Crystals of space group I4/mmm: formation energy and mean nearest-neighbour distance

For 9 crystals of space group I4/mmm, the formation energy and mean nearest-neighbour distance were calculated with MACE-MPA-0, using MACE 0.3.16. The values are given in the table below.

| crystal | formation energy (eV/atom) | mean nearest-neighbour distance (Å) |
|---|---|---|
| BaCu2S2 | -0.907 | 2.592 |
| EuNi2As2 | -0.736 | 2.534 |
| WMo4 | 0.327 | 2.647 |
| CaPd2As2 | -0.746 | 2.677 |
| Ca4Sb2O | -1.672 | 2.711 |
| MoC2 | 0.914 | 1.694 |
| Mg2ZnO3 | -2.368 | 2.130 |
| CoPt2 | -0.102 | 2.645 |
| SrPd2As2 | -0.777 | 2.733 |

In this set, the formation energy is highest for MoC2 and lowest for Mg2ZnO3, with values of 0.914 eV/atom and -2.368 eV/atom. The mean nearest-neighbour distance and the formation energy do not appear to be related in any clear way here.